## Overview of the calculated outward shift of the neighbours, density of states near the Fermi level, maximum shift of a host atom and defect formation energy of point defects in crystals that contain nitrogen

The outward shift of the neighbours, density of states near the Fermi level, maximum shift of a host atom and defect formation energy reported here for 10 point defects in crystals that contain nitrogen are calculated values. They were obtained with the unnamed code, using PBEsol.

<table>
<tr><th>crystal</th><th>crystal structure</th><th>defect</th><th>mean outward shift of neighbours (Å)</th><th>DOS within 0.4 eV of the Fermi level (states/eV per atom)</th><th>max. shift of a host atom (Å)</th><th>defect formation energy (eV)</th></tr>
<tr><td>Sc3TiN4</td><td>Pm-3m</td><td>N vacancy (next to 6 Sc), cell of 31 atoms</td><td>0.06</td><td>0.216</td><td>0.062</td><td>4.028</td></tr>
<tr><td>Zr3Ti4N7</td><td>C2/m</td><td>N vacancy (site 4 of 4), cell of 41 atoms</td><td>0.05</td><td>0.405</td><td>0.103</td><td>3.114</td></tr>
<tr><td>Hf4N3</td><td>I4/mmm</td><td>N vacancy (site 2 of 2), cell of 34 atoms</td><td>0.02</td><td>0.483</td><td>0.030</td><td>0.189</td></tr>
<tr><td>Ta5NbN6</td><td>Pm</td><td>Nb-on-Ta antisite (site 5 of 5), cell of 24 atoms</td><td>0.01</td><td>0.116</td><td>0.014</td><td>0.030</td></tr>
<tr><td>HfTiCN</td><td>R-3m</td><td>N-on-C antisite, cell of 32 atoms</td><td>0.01</td><td>0.314</td><td>0.021</td><td>-2.050</td></tr>
<tr><td>ZrVN2</td><td>P-3m1</td><td>Zr vacancy, −4.5% biaxial strain in the (0001) plane, cell of 35 atoms</td><td>0.05</td><td>0.528</td><td>0.127</td><td>2.071</td></tr>
<tr><td>Zr3HfNb2N6</td><td>P-6m2</td><td>Zr vacancy (site 1 of 2), cell of 47 atoms</td><td>0.06</td><td>0.287</td><td>0.066</td><td>3.193</td></tr>
<tr><td>TiN</td><td>I4/mmm</td><td>Ti vacancy, +0.75% biaxial strain in the (001) plane, cell of 53 atoms</td><td>0.06</td><td>0.368</td><td>0.075</td><td>3.650</td></tr>
<tr><td>Zr3HfCN3</td><td>Pmmm</td><td>N-on-C antisite, cell of 32 atoms</td><td>0.01</td><td>0.303</td><td>0.012</td><td>-1.780</td></tr>
<tr><td>Zr2Ti3N5</td><td>R-3m</td><td>Ti vacancy (site 1 of 2), cell of 39 atoms</td><td>0.09</td><td>0.347</td><td>0.098</td><td>4.090</td></tr>
</table>

The maximum shift of a host atom is largest for the Zr vacancy in ZrVN2 (0.127 Å) and smallest for the N-on-C antisite in Zr3HfCN3 (0.012 Å). Where the outward shift of the neighbours is larger, the maximum shift of a host atom is mostly larger too. One deviation from the trend is found when the N vacancy in Sc3TiN4 is compared with the N vacancy in Zr3Ti4N7: with a larger outward shift of the neighbours (0.06 Å against 0.05 Å), the N vacancy in Sc3TiN4 nevertheless has a maximum shift of a host atom that is smaller (0.062 Å against 0.103 Å). An additional case in which the trend is not obeyed is given by the Zr vacancy in Zr3HfNb2N6 and the Zr vacancy in ZrVN2. Of the two, the larger outward shift of the neighbours is found for the Zr vacancy in Zr3HfNb2N6, at 0.06 Å versus 0.05 Å, while the maximum shift of a host atom of the Zr vacancy in Zr3HfNb2N6 is smaller, at 0.066 Å versus 0.127 Å. Neutral defects were assumed throughout. The energies correspond to atoms being exchanged with the pure elements.